**Results for point defects in crystals that contain gallium: distance to the site's neighbours, change in volume per atom, maximum atomic spin moment and gap between filled and empty levels**

The following table contains 6 point defects in crystals that contain gallium. For each, the distance to the site's neighbours, change in volume per atom, maximum atomic spin moment and gap between filled and empty levels were computed with PBEsol in VASP.

```
crystal     crystal structure                      defect  mean distance to neighbours (Å)  change in volume (%)  max. spin moment of an atom (μB)  gap between filled and empty levels (eV)
Ga3InN4                  P3m1  Fe-doped, cell of 32 atoms                             1.97                   0.1                             3.715                                      0.25
AlGaO3                    R-3  Zn-doped, cell of 40 atoms                             2.07                   0.5                             0.105                                      0.00
Al2Ga2SiO8                 Cm                     6.25% N                             1.86                   1.1                             0.525                                      1.13
Sc2AlGaN4                 I-4                      10% Pb                             2.31                   1.5                             0.126                                      0.00
ScAlGa2N4               P-42m                       25% C                             2.03                   2.9                             0.344                                      0.29
Ga2O3                    R-3c                      25% Cd                             2.25                   8.7                             0.166                                      0.00
```

In general, the gap between filled and empty levels is smaller where the distance to the site's neighbours is larger, with some exceptions. The tendency does not hold for ScAlGa2N4 with 25% C and Fe-doped Ga3InN4: with 2.03 Å the distance to the site's neighbours of ScAlGa2N4 with 25% C is larger than the 1.97 Å of Fe-doped Ga3InN4, while the gap between filled and empty levels of ScAlGa2N4 with 25% C, 0.29 eV, is larger than that of Fe-doped Ga3InN4, 0.25 eV.